### Results for films that contain nickel: density of states near the Fermi level and work function

We look at 11 films that contain nickel in this table. The density of states near the Fermi level and work function were calculated with PBE, using VASP. The structures used here come from an earlier relaxation with PBEsol.

| crystal | crystal structure | film | DOS within 0.2 eV of the Fermi level (states/eV per atom) | work function (eV) |
|---|---|---|---|---|
| Al2Ni(11-20) | CdI2 type | 7.0 Å | 0.574 | 4.3 |
| Ni2SiGe(100) | P2_1 | 13.7 Å | 0.403 | 4.6 |
| Al2NiCuPt(11-20) | P3m1 | 8.1 Å | 0.532 | 4.7 |
| NiMoP2(11-20) | P6_3/mmc | 8.3 Å | 0.565 | 4.7 |
| HfNi2Si2(100) | I4/mmm | 7.4 Å | 0.822 | 4.7 |
| NiSi(001) | P2_13 | 4.5 Å | 0.407 | 4.7 |
| Ni2AuSn(110) | Heusler | 6.5 Å | 0.618 | 4.8 |
| AlNiCu2(110) | F-43m | 6.0 Å | 0.492 | 4.8 |
| CoNiSi4(11-20) | R-3m | 5.7 Å | 0.580 | 4.9 |
| NiSe(11-20) | R3m | 9.8 Å | 0.534 | 4.9 |
| NiRuSi4(100) | C2/m | 18.6 Å | 0.313 | 5.0 |

Of all crystals here, HfNi2Si2(100) has the highest density of states near the Fermi level: 0.822 states/eV per atom. NiRuSi4(100) has the lowest density of states near the Fermi level: 0.313 states/eV per atom. The density of states near the Fermi level and the work function do not follow each other in any clear way in this set.